Each of the 13 crystals of space group Ima2 in this table comes with its volume per atom and band gap, as calculated with PBEsol in SIESTA 5.4.2.

```
crystal       volume per atom (Å³)  band gap (eV)
Ba2ZnBiAs                     33.1           0.47
Ba2ZnBiP                      32.1           0.42
AlInSbAs                      28.8           0.00
MgSnSb2                       26.8           0.00
Ga2TeSe                       25.0           0.00
MgZn2HgSe2S2                  23.6           1.09
AlGa2InAsP3                   22.5           1.05
MgSnAs2                       22.5           0.00
MgSnP2                        21.1           0.00
SiGeC                         13.7           0.00
MgZn2HgO4                     13.5           0.24
MgZn2GeO4                     13.5           1.03
MgZn2CdO4                     13.4           0.93
```

Take SiGeC and MgZn2GeO4. Their volumes per atom are almost equal, at 13.7 Å³ and 13.5 Å³, while their band gaps, at 0.00 eV and 1.03 eV, are clearly different. There is no clear trend linking volume per atom and band gap among these crystals. On average, the band gap is 0.70 eV for the 6 crystals that contain zinc and 0.15 eV for the others.